Elastic constant C11 and volume per atom in crystals of two elements, calculated values

The table lists 11 crystals of two elements. For each crystal it gives the elastic constant C11 and volume per atom. All values were calculated with PET-OMat-S in UPET 0.3.1.

| crystal | structure | C11 (GPa) | volume per atom (Å³) |
|---|---|---|---|
| YB6 | Pm-3m | 432.75 | 9.84 |
| CoAg | P4/nmm | 169.82 | 14.43 |
| TaZn2 | cubic Laves | 278.34 | 14.97 |
| Hf3Ni4 | R-3 | 212.34 | 15.16 |
| TaW | CsCl type | 336.52 | 17.08 |
| HfZn | CsCl type | 137.76 | 17.99 |
| GdIr3 | R-3m | 271.54 | 17.99 |
| HfW2 | cubic Laves | 292.33 | 18.41 |
| CaSi2 | P4_332 | 72.79 | 21.64 |
| AgSb3 | Cu3Au type | 62.41 | 25.63 |
| Si3Bi5 | Pm-3m | 131.17 | 28.22 |

Of all crystals here, Si3Bi5 has the largest volume per atom. Its value is 28.22 Å³. The smallest volume per atom is that of YB6, at 9.84 Å³. The elastic constant C11 mostly falls as the volume per atom grows. A few crystals may break this pattern.

HfW2 and CoAg go against this tendency. HfW2 has the larger volume per atom, 18.41 Å³ against 14.43 Å³. Yet its elastic constant C11 is higher, 292.33 GPa against 169.82 GPa. TaW and TaZn2 are also an exception. TaW has the larger volume per atom, with 17.08 Å³ against 14.97 Å³. Yet its elastic constant C11 is higher, with 336.52 GPa against 278.34 GPa.